## Table of minimum optical phonon frequency, mean nearest-neighbour distance and maximum zone-centre phonon frequency without LO shift for crystals that contain arsenic

This table lists the minimum optical phonon frequency, mean nearest-neighbour distance and maximum zone-centre phonon frequency without LO shift of 20 crystals that contain arsenic, which I calculated with PET-OMAD-S in UPET 0.3.1.

<table>
<tr><th>crystal</th><th>structure</th><th>min. optical phonon at Γ (cm⁻¹)</th><th>mean nearest-neighbour distance (Å)</th><th>max. phonon at Γ, no LO shift (cm⁻¹)</th></tr>
<tr><td>InB3As2N2</td><td>P3m1</td><td>-36.7</td><td>1.783</td><td>924</td></tr>
<tr><td>HgAs2O6</td><td>P-31m</td><td>103.0</td><td>1.924</td><td>700</td></tr>
<tr><td>CoAsO3</td><td>P4mm</td><td>-260.8</td><td>1.879</td><td>687</td></tr>
<tr><td>AlWAsC</td><td>P3m1</td><td>82.9</td><td>2.143</td><td>592</td></tr>
<tr><td>InBSbAs</td><td>R3m</td><td>54.4</td><td>2.269</td><td>587</td></tr>
<tr><td>In5AsP2N2</td><td>Cm</td><td>49.9</td><td>2.297</td><td>524</td></tr>
<tr><td>Al6SbAs4P</td><td>R3</td><td>62.5</td><td>2.441</td><td>404</td></tr>
<tr><td>Ca2Si2As3Br3</td><td>Cm</td><td>-35.1</td><td>2.547</td><td>402</td></tr>
<tr><td>Li2Mg3As2Se</td><td>P4/mmm</td><td>51.3</td><td>2.664</td><td>398</td></tr>
<tr><td>Al4SbAsP2</td><td>I-42m</td><td>97.7</td><td>2.435</td><td>395</td></tr>
<tr><td>Nb6AsP5</td><td>Imm2</td><td>118.3</td><td>2.523</td><td>391</td></tr>
<tr><td>ScPb2AsS6</td><td>Fm-3m</td><td>-156.8</td><td>2.560</td><td>389</td></tr>
<tr><td>Nb4As3P</td><td>Cm</td><td>120.8</td><td>2.552</td><td>376</td></tr>
<tr><td>AlGa4As5</td><td>R3m</td><td>41.0</td><td>2.453</td><td>362</td></tr>
<tr><td>Al2InAs3</td><td>Imm2</td><td>59.9</td><td>2.482</td><td>345</td></tr>
<tr><td>Ga2In3As4P</td><td>Imm2</td><td>43.0</td><td>2.527</td><td>317</td></tr>
<tr><td>Ga5SbAs6</td><td>Pmm2</td><td>35.4</td><td>2.475</td><td>265</td></tr>
<tr><td>GaAs</td><td>wurtzite</td><td>51.7</td><td>2.450</td><td>254</td></tr>
<tr><td>Ga4SbAs3</td><td>P-43m</td><td>68.1</td><td>2.489</td><td>245</td></tr>
<tr><td>KGaCuAs2</td><td>P-4m2</td><td>56.8</td><td>2.637</td><td>242</td></tr>
</table>

Crystals with a higher maximum zone-centre phonon frequency without LO shift mostly have a smaller mean nearest-neighbour distance. Compare Li2Mg3As2Se with GaAs. With 398 cm⁻¹ against 254 cm⁻¹, Li2Mg3As2Se has a higher maximum zone-centre phonon frequency without LO shift, yet its mean nearest-neighbour distance of 2.664 Å is larger than the 2.450 Å of GaAs. The mean nearest-neighbour distance ranges from 1.783 Å for InB3As2N2 up to 2.664 Å for Li2Mg3As2Se. If a phonon frequency below is negative, read it as imaginary. The structure is then not stable in this form. Whether each of these crystals can be made is not something these calculations can tell. A few exist only on paper.